**Point defects in crystals that contain arsenic: maximum shift of a host atom and outward shift of the neighbours**

Below are 14 point defects in crystals that contain arsenic with their maximum shift of a host atom and outward shift of the neighbours. We computed them with r2SCAN, using the unnamed plane-wave code.

| crystal | crystal structure | defect | max. shift of a host atom (Å) | mean outward shift of neighbours (Å) |
|---|---|---|---|---|
| Ga4BSb2As3 | R3m | As vacancy (site 1 of 3), cell of 39 atoms | 2.51 | −0.62 |
| BaPd2As2 | I4/mmm | As vacancy, cell of 24 atoms | 0.62 | 0.50 |
| Sr2As | I4/mmm | Sr vacancy (8-fold site), cell of 29 atoms | 0.50 | −0.14 |
| CsCd4As3 | R-3m | Cd vacancy (4-fold site), cell of 31 atoms | 0.35 | 0.03 |
| Al3B2AsP4 | R3m | P vacancy (site 3 of 4), cell of 39 atoms | 0.29 | 0.29 |
| Ga4Sb2AsP | Pm | P-on-Ga antisite (site 1 of 4), cell of 32 atoms | 0.19 | 0.04 |
| Ga4In3As2P5 | Cm | As-on-Ga antisite (site 2 of 4), cell of 28 atoms | 0.18 | 0.12 |
| ScAsSe | I4/mmm | As vacancy, cell of 29 atoms | 0.17 | −0.07 |
| AlGa7As8 | Pm | As-on-Ga antisite (site 5 of 5), cell of 32 atoms | 0.17 | 0.14 |
| AlAs | wurtzite | Al vacancy, cell of 71 atoms | 0.09 | −0.05 |
| Ga3AsP2 | P3m1 | As-on-P antisite (site 2 of 2), cell of 24 atoms | 0.06 | 0.05 |
| Ga6As3P2N | Cm | P-on-As antisite (site 1 of 3), cell of 36 atoms | 0.06 | −0.06 |
| In2CdSiAs4 | I-42m | Cd-on-In antisite, cell of 32 atoms | 0.03 | −0.01 |
| Al4Ga2Sb5As | P3m1 | Ga-on-Al antisite (site 3 of 4), cell of 36 atoms | 0.01 | 0.01 |

There is no clear trend between outward shift of the neighbours and maximum shift of a host atom among these crystals. Across the table, the maximum shift of a host atom ranges from 0.01 Å for the Ga-on-Al antisite in Al4Ga2Sb5As to 2.51 Å for the As vacancy in Ga4BSb2As3.